### Band gap and volume per atom across crystals of 5 elements

We ran PBEsol+D3(BJ) in VASP on 6 crystals of 5 elements. What came out is the band gap and volume per atom you see in the table. The mean atomic mass is here for reference. It's fixed by the formula, not computed.

\begin{tabular}{lrrr}
\hline
crystal & band gap (eV) & mean atomic mass (u) & volume per atom (Å³) \\
\hline
ZnCu2SnSe3S (Cm) & 0.00 & 72.5 & 21.2 \\
Al3B3SbP2N3 (P31m) & 0.59 & 28.3 & 12.0 \\
KCdHCO3 (P-6m2) & 1.39 & 30.4 & 12.9 \\
KCdCClO3 (P-6m2) & 1.56 & 35.3 & 15.8 \\
KCdCO3F (P-6m2) & 1.98 & 32.9 & 13.6 \\
Mg2ZnCdSeS3 (Cm) & 2.08 & 50.2 & 22.3 \\
\hline
\end{tabular}

Put the mean atomic mass next to the volume per atom. Mostly, when one goes up, so does the other. But look at ZnCu2SnSe3S and Mg2ZnCdSeS3. ZnCu2SnSe3S has the higher mean atomic mass, 72.5 u against 50.2 u. Yet its volume per atom is smaller: 21.2 Å³ against 22.3 Å³. Split the table. The 3 crystals that contain potassium have a mean volume per atom of 14.1 Å³. The others have 18.5 Å³.